Density of states near the Fermi level and maximum atomic spin moment for a set of films with (110) faces

We report the density of states near the Fermi level and maximum atomic spin moment of 15 films with (110) faces, calculated at the r2SCAN level with VASP. All structures had previously been relaxed at the PBEsol level.

```
crystal        crystal structure                     film  DOS within 0.2 eV of the Fermi level (states/eV per atom)  max. spin moment of an atom (μB)
EuS(110)               rock salt                    6.1 Å                                                        1.6                              6.59
Mn2FeNi(110)              P4/mmm                    4.0 Å                                                        0.6                              3.88
FeRh(110)                      –   8 Å, Fe at the surface                                                        0.5                              3.39
FeCo2Si(110)             Heusler                    7.8 Å                                                        0.4                              3.14
FeCoNi2(110)                Pmmm                    8.0 Å                                                        0.7                              3.07
Fe2CoNi(110)                Pmmm                    8.1 Å                                                        0.9                              2.99
Mn2AlW(110)              Heusler                    6.2 Å                                                        0.6                              2.87
Fe(110)                      bcc                    5.9 Å                                                        0.9                              2.83
FeB(110)                I4_1/amd                    6.2 Å                                                        0.5                              2.19
CoNi(110)                 P4/mmm                    8.6 Å                                                        0.8                              2.09
Co3IrRu(110)                I4mm                    7.4 Å                                                        1.1                              2.03
CdCoIrSi(110)               P4mm                    4.0 Å                                                        0.5                              1.65
V3CoRu2(110)                   –  13 Å, Co at the surface                                                        1.0                              1.56
TiTa2(110)                     –  14 Å, Ti at the surface                                                        1.2                              1.10
CoNiSi2(110)                Pmm2                    4.3 Å                                                        0.5                              0.97
```

With 1.6 states/eV per atom, the density of states near the Fermi level of EuS(110) is the highest in the set. At the other end, FeCo2Si(110) has 0.4 states/eV per atom. Within this table, density of states near the Fermi level gives little indication of maximum atomic spin moment. The 3 crystals that contain silicon have a mean density of states near the Fermi level of 0.5 states/eV per atom, the others 0.9 states/eV per atom.